# Calculated mean nearest-neighbour distances for crystals that contain boron

For 13 crystals that contain boron, the mean nearest-neighbour distances were calculated at the r2SCAN level using the unnamed code. The results are collected in the following table. The mean atomic mass follows from the formula alone and is not computed.

| crystal | mean nearest-neighbour distance (Å) | mean atomic mass (u) |
|---|---|---|
| KSi2BO6 (P2_12_12_1) | 1.65 | 20.21 |
| GaB6P7 (R3m) | 1.99 | 25.10 |
| VB (rock salt) | 2.13 | 30.88 |
| GdB6 (Pm-3m) | 1.83 | 31.73 |
| AlCu2BS4 (I-4) | 2.07 | 36.64 |
| ZrNb3B8 (P6/mmm) | 2.01 | 38.04 |
| TiNbB2 (Amm2) | 2.11 | 40.60 |
| Ti6GaSiB (P-6) | 2.49 | 43.98 |
| Ni6Si2B (P-62m) | 2.21 | 46.57 |
| AlBAs2 (Cm) | 2.18 | 46.91 |
| Ga4B3Sb7 (R3m) | 2.43 | 83.12 |
| In2BSb3 (P-3m1) | 2.89 | 100.95 |
| Re3B (Cmcm) | 2.22 | 142.36 |

Reading down the mean nearest-neighbour distance column, the largest value is that of In2BSb3, 2.89 Å, and the smallest value is that of KSi2BO6, 1.65 Å. A higher mean atomic mass mostly goes with a larger mean nearest-neighbour distance in this table. The trend does not hold for every pair. ZrNb3B8 has the higher mean atomic mass (38.04 u against 30.88 u), yet its mean nearest-neighbour distance is smaller than that of VB (2.01 Å against 2.13 Å). Likewise, AlBAs2 has a higher mean atomic mass than Ti6GaSiB, 46.91 u against 43.98 u, while the mean nearest-neighbour distance of AlBAs2 is smaller than that of Ti6GaSiB, 2.18 Å against 2.49 Å.